Each row is one of 10 films that contain cadmium. The columns give the electron affinity, ionisation energy and minimum direct gap. These were calculated in VASP with PBE. Relaxation of the structures was done earlier, with PBEsol.

| crystal | crystal structure | film | electron affinity (eV) | ionisation energy (eV) | minimum direct gap (eV) |
|---|---|---|---|---|---|
| Mg2Zn2CdS5(11-20) | R3m | 7.9 Å | 3.5 | 6.090 | 2.6 |
| Zn2Cd3Se2S3(11-20) | R3m | 4.1 Å | 3.6 | 5.867 | 2.2 |
| Cd2PI(11-20) | R3m | 6.5 Å | 3.7 | 5.390 | 1.6 |
| CdSe(11-20) | wurtzite | 8.6 Å | 4.2 | 5.800 | 1.6 |
| ZnCd2SeS2(010) | Imm2 | 12.2 Å | 4.2 | 5.697 | 1.5 |
| CdSnO3(11-20) | R-3 | 5.5 Å | 5.3 | 6.662 | 1.4 |
| Cd2TeSe(11-20) | R3m | 8.9 Å | 4.0 | 5.433 | 1.4 |
| ZnCdHgTe3(010) | Imm2 | 6.7 Å | 3.8 | 4.996 | 1.2 |
| Cd2Pb3Te5(100) | C2/m | 12.8 Å | 4.1 | 4.818 | 1.0 |
| CdSiN2(11-20) | R3m | 4.7 Å | 4.6 | 5.132 | 0.9 |

The minimum direct gap is largest for Mg2Zn2CdS5(11-20) (2.6 eV) and smallest for CdSiN2(11-20) (0.9 eV). Crystals with a larger minimum direct gap mostly have a higher ionisation energy. Compare Cd2PI(11-20) and CdSnO3(11-20). Cd2PI(11-20) has a larger minimum direct gap, 1.6 eV against 1.4 eV. Yet its ionisation energy is lower, 5.390 eV against 6.662 eV. Among the crystals, 3 contain sulfur. On average, their minimum direct gap is 2.1 eV. The remaining crystals average 1.3 eV.